Volume per atom, Debye temperature, formation energy and estimated Vickers hardness, calculated with PET-OMAD-S in UPET, for 17 crystals that contain indium. Values are below.

| crystal | volume per atom (Å³) | elastic Debye temperature (K) | formation energy (eV/atom) | estimated Vickers hardness (GPa) |
|---|---|---|---|---|
| Al2InN3 (I-4m2) | 11.995 | 600.2 | −0.940 | 12.56 |
| InAlN2 (Cm) | 12.818 | 522.5 | −0.686 | 11.23 |
| Ga3In3As2N4 (P3m1) | 16.948 | 338.1 | −0.055 | 6.35 |
| AlInB4Sb6 (Cm) | 21.904 | 305.2 | 0.402 | 5.79 |
| Al5InAs3P3 (Pm) | 22.418 | 376.7 | −0.432 | 5.41 |
| Al2InAsP2 (I-4m2) | 22.797 | 356.8 | −0.393 | 5.20 |
| AlGaIn4P6 (P1) | 23.583 | 319.7 | −0.283 | 5.00 |
| Al2InSbAs2 (I-4m2) | 26.634 | 279.3 | −0.232 | 4.37 |
| Ga3In3SbAs2P3 (Cm) | 24.921 | 268.1 | −0.182 | 4.28 |
| Al7InSb7As (Cm) | 28.882 | 270.6 | −0.139 | 4.20 |
| In3As2P (Imm2) | 27.257 | 248.8 | −0.198 | 4.09 |
| Al2In4Sb2AsP3 (Cm) | 26.641 | 258.7 | −0.209 | 3.91 |
| Al2GaInSb3As (Pm) | 28.511 | 241.6 | −0.138 | 3.69 |
| AlGa2In2Sb5 (C222) | 30.987 | 219.0 | −0.091 | 3.50 |
| GaInSb2 (Ima2) | 31.545 | 211.0 | −0.084 | 3.44 |
| In3SbAsP (P3m1) | 29.248 | 220.7 | −0.123 | 3.41 |
| In3SbAs2 (I-4m2) | 30.296 | 210.1 | −0.143 | 3.29 |

Crystals with a higher estimated Vickers hardness mostly have a higher Debye temperature too. Not without exceptions. Ga3In3As2N4 is an exception with respect to Al5InAs3P3. Its estimated Vickers hardness is higher (6.35 GPa against 5.41 GPa), but its Debye temperature is lower (338.1 K against 376.7 K). Estimated Vickers hardness runs from 3.29 GPa for In3SbAs2 up to 12.56 GPa for Al2InN3.